Results for sheets that contain cadmium: electron affinity, ionisation energy and band gap

For 8 sheets that contain cadmium, the electron affinity, ionisation energy and band gap were calculated with HSE06@PBE using GPAW 26.7.0, and the results are collected in the table below. The crystal structures were relaxed beforehand with PBE+D3(BJ).

| crystal | form | electron affinity (eV) | ionisation energy (eV) | band gap (eV) |
|---|---|---|---|---|
| In2Cd2O5 | single layer | 6.956 | 8.9 | 1.9 |
| CdGeI4 | 3 layers | 3.645 | 6.2 | 2.6 |
| ZnCd3Se4 | single layer | 3.788 | 6.7 | 2.9 |
| CdI2 | parallel, I over Cd | 3.776 | 6.8 | 3.1 |
| CdHgBr4 | 2 layers | 4.612 | 7.7 | 3.1 |
| CaCdBr4 | 3 layers | 3.850 | 8.1 | 4.3 |
| CaCdH4O4 | 3 layers | 1.553 | 5.9 | 4.3 |
| ZnCdBr4 | single layer | 3.388 | 7.9 | 4.5 |

On the whole, the electron affinity tends to rise with the ionisation energy. The tendency does not hold for ZnCdBr4 and ZnCd3Se4. The ionisation energy is 7.9 eV for ZnCdBr4 and 6.7 eV for ZnCd3Se4, while the electron affinity is 3.388 eV and 3.788 eV respectively, so the electron affinity of ZnCdBr4 is smaller. The electron affinity ranges from 1.553 eV for CaCdH4O4 to 6.956 eV for In2Cd2O5.